## Mean nearest-neighbour distance and band gap of films with (111) faces

For 6 films with (111) faces, mean nearest-neighbour distance and band gap were calculated with PW91, using SIESTA. The results are collected below.

```json
[
  {"crystal": "Cu(111)", "crystal structure": "fcc", "film": "10.3 Å", "mean nearest-neighbour distance (Å)": 2.55, "band gap (eV)": 0.0},
  {"crystal": "Ag3Au2(111)", "crystal structure": "–", "film": "12 Å, Au at the surface", "mean nearest-neighbour distance (Å)": 2.87, "band gap (eV)": 0.0},
  {"crystal": "Cu2Ag3(111)", "crystal structure": "–", "film": "12 Å, Cu at the surface", "mean nearest-neighbour distance (Å)": 2.75, "band gap (eV)": 0.0},
  {"crystal": "Al2Ag3(111)", "crystal structure": "–", "film": "12 Å, Al at the surface", "mean nearest-neighbour distance (Å)": 2.87, "band gap (eV)": 0.0},
  {"crystal": "SrF2(111)", "crystal structure": "fluorite", "film": "13.3 Å", "mean nearest-neighbour distance (Å)": 2.52, "band gap (eV)": 6.6},
  {"crystal": "Ag(111)", "crystal structure": "–", "film": "12 Å, Ag at the surface", "mean nearest-neighbour distance (Å)": 2.87, "band gap (eV)": 0.0}
]
```

Mean nearest-neighbour distance and band gap mostly change in opposite directions, with larger mean nearest-neighbour distances going along with smaller band gaps.